In the table, calculated values of the distance to the site's neighbours and change in volume per atom are given for 11 point defects in crystals that contain zinc. The calculations were performed with VASP at the PBEsol level.

```
crystal    crystal structure                      defect  mean distance to neighbours (Å)  change in volume (%)
MgZn3O4                 Pmm2                       25% N                            1.993                   1.0
ZnSiP2                  P3m1                      25% Cu                            2.216                  -2.1
Zn3AlInO6                R3m                    16.7% Cl                            2.593                  13.1
MgZn4SeS4                R3m  Sb-doped, cell of 30 atoms                            2.629                   2.6
CdZnS2                  P3m1                    11.1% Sb                            2.654                   1.0
ZnSnSb2                I-42d                      10% Ag                            2.664                   0.0
MgZnTe2                P-4m2  Au-doped, cell of 32 atoms                            2.714                   0.3
ZnTe                  P6_222                    16.7% Bi                            2.756                   1.0
ZnPt3             Cu3Au type  Au-doped, cell of 32 atoms                            2.765                   0.4
Zn3Al5                  P2/m  Sn-doped, cell of 32 atoms                            2.916                   2.9
ZrZn2            cubic Laves  Ti-doped, cell of 24 atoms                            3.020                  -1.2
```

The distance to the site's neighbours ranges from 1.993 Å for MgZn3O4 with 25% N to 3.020 Å for Ti-doped ZrZn2. No systematic dependence of the distance to the site's neighbours on the change in volume per atom can be discerned from these data. A mean distance to the site's neighbours of 2.445 Å is obtained for the 3 crystals that contain magnesium, compared with 2.698 Å for the rest.